This table collects calculated ionisation energy, surface energy and minimum direct gap for 8 films with (101) faces that contain oxygen. All values come from PBEsol calculations carried out in GPAW.

```
crystal,crystal structure,film,ionisation energy (eV),surface energy (J/m²),minimum direct gap (eV)
Bi2SO2(101),I4/mmm,7.3 Å,4.728,0.616,1.964
TeO2(101),P4_12_12,8.1 Å,6.074,0.372,2.308
HfGeO4(101),I4_1/a,8.8 Å,6.242,1.754,3.417
GeO2(101),rutile,4.8 Å,8.962,1.132,3.496
ZrO2(101),P4_2/nmc,8.8 Å,6.826,1.186,3.799
TiO2(101),I4_1/amd,14.0 Å,7.468,0.598,2.842
YVO4(101),I4_1/a,4.6 Å,6.983,0.719,3.541
HfO2(101),P4_2/nmc,8.8 Å,6.811,1.217,4.326
```

The surface energy is highest for HfGeO4(101) and lowest for TeO2(101), the two values being 1.754 J/m² and 0.372 J/m². As a rule, though not without exceptions, the crystals whose minimum direct gap is larger also have the higher surface energy. Compared with HfGeO4(101), ZrO2(101) has the larger minimum direct gap (3.799 eV against 3.417 eV) and yet the lower surface energy (1.186 J/m² against 1.754 J/m²).